**Crystals of space group R3m, calculated minimum direct gaps**

The table lists the minimum direct gaps of 18 crystals of space group R3m, calculated with r2SCAN in VASP 6.6.1. Relaxation of the structures was done first, with PBEsol. No calculation lies behind the mean atomic mass. The formula fixes it. The list may include crystals that cannot be made. Such calculations do not decide this, and some entries exist only on paper.

```
crystal      minimum direct gap (eV)  mean atomic mass (u)
AlB4N5                          4.45                  14.0
B2PN                            1.54                  16.7
MgSc2O4                         3.82                  25.5
ScAl2GaN4                       2.76                  28.1
MgGeN2                          0.57                  31.2
Al5AsP4                         2.68                  33.4
YSc3Ga3N7                       1.72                  37.9
Al2AsP                          2.61                  40.0
AlGa4As2P3                      1.65                  54.9
Al5SbAs4                        1.27                  55.6
Al6GaSb2As5                     0.52                  60.7
Ga4InAs2P3                      1.20                  63.6
In4AsP3                         0.74                  78.4
Mg4SnTe4Se                      1.56                  80.5
AlInSbAs                        0.48                  84.6
Cd4HgSe2S3                      0.57                  90.4
Y2Ni2BiSb                       1.15                 104.3
Hg3PbS4                         0.56                 117.2
```

Where the minimum direct gap is larger, the mean atomic mass is mostly lower. The tendency fails for Mg4SnTe4Se and MgGeN2. Although Mg4SnTe4Se has the larger minimum direct gap (1.56 eV against 0.57 eV), its mean atomic mass is higher (80.5 u against 31.2 u).

B2PN and Mg4SnTe4Se have nearly the same minimum direct gap (1.54 eV and 1.56 eV) but clearly different mean atomic mass (16.7 u and 80.5 u). The largest minimum direct gap in the table belongs to AlB4N5 (4.45 eV), the smallest to AlInSbAs (0.48 eV). For the 3 crystals that contain scandium, the mean minimum direct gap is 2.77 eV, against 1.44 eV for the others.